### Mean nearest-neighbour distance, effective hole mass and density across crystals of three elements

The mean nearest-neighbour distance, effective hole mass and density below are computed values. We got them with PBEsol in the unnamed code, for 7 crystals of three elements.

| crystal | structure | mean nearest-neighbour distance (Å) | hole mass (mₑ) | density (g/cm³) |
|---|---|---|---|---|
| Li9Sb2As | Immm | 2.6783 | 0.30 | 3.3 |
| MgZnSe2 | R3m | 2.4799 | 0.34 | 4.3 |
| La3NbO7 | Cmcm | 2.1485 | 2.12 | 6.4 |
| CeSnO4 | P4/nmm | 2.2608 | 1.32 | 7.4 |
| Zr3HfO8 | R-3m | 2.1874 | 0.71 | 7.4 |
| Pb2TeO5 | C2/m | 2.0164 | 1.37 | 7.5 |
| Lu3NbO7 | Cmcm | 2.0573 | 3.37 | 9.0 |

The mean nearest-neighbour distance and the effective hole mass mostly pull in opposite directions. The crystals with the larger mean nearest-neighbour distance tend to have the smaller effective hole mass. The trend isn't perfect. Compare La3NbO7 with Pb2TeO5. Mean nearest-neighbour distance: 2.1485 Å and 2.0164 Å. Effective hole mass: 2.12 mₑ and 1.37 mₑ. So La3NbO7 has the larger mean nearest-neighbour distance, but its effective hole mass is larger. Which crystal has the largest mean nearest-neighbour distance? That's Li9Sb2As, at 2.6783 Å. The smallest belongs to Pb2TeO5, at 2.0164 Å.